The gap between filled and empty levels and outward shift of the neighbours of point defects in crystals that contain silicon from calculation

Each of the 10 point defects in crystals that contain silicon in the table has been treated with PBEsol in GPAW 26.7.0, and the gap between filled and empty levels and outward shift of the neighbours given there are the results of these calculations.

| crystal | crystal structure | defect | gap between filled and empty levels (eV) | mean outward shift of neighbours (Å) |
|---|---|---|---|---|
| SiGeSn2 | P-4m2 | Si vacancy, cell of 31 atoms | 0.0 | -0.5 |
| TiSi4C5 | P3m1 | Si vacancy (site 1 of 4), cell of 39 atoms | 0.5 | 0.3 |
| Si7Ge5 | P3m1 | Ge-on-Si antisite (site 2 of 7), cell of 36 atoms | 0.3 | 0.0 |
| Si2GeN4 | Cc | Si vacancy (site 1 of 2), cell of 27 atoms | 0.0 | 0.1 |
| SiC | R3m | Si-on-C antisite (site 2 of 5), cell of 40 atoms | 0.2 | 0.2 |
| Si2GeSn | Pmm2 | Ge-on-Sn antisite (site 2 of 2), cell of 24 atoms | 0.1 | -0.1 |
| SiGe5N8 | R-3m | N vacancy (next to 4 Ge), cell of 27 atoms | 0.0 | 0.0 |
| SiGe2Sn | Pm | Ge vacancy (site 6 of 6), cell of 23 atoms | 0.0 | -0.3 |
| Si9Ge | R3m | Si-on-Ge antisite, cell of 40 atoms | 0.4 | 0.0 |
| Si4SnC5 | I-4 | Sn-on-C antisite (next to 4 Si), cell of 40 atoms | 0.7 | 0.4 |

Averaged over the 7 crystals that contain germanium, the gap between filled and empty levels is 0.1 eV, whereas the others average 0.5 eV. Where the gap between filled and empty levels is larger, the outward shift of the neighbours is usually larger too. A comparison of the Ge-on-Sn antisite in Si2GeSn with the Si vacancy in Si2GeN4 runs the other way. With 0.1 eV against 0.0 eV, the gap between filled and empty levels of the Ge-on-Sn antisite in Si2GeSn is larger, while its outward shift of the neighbours, -0.1 Å against 0.1 Å, is smaller.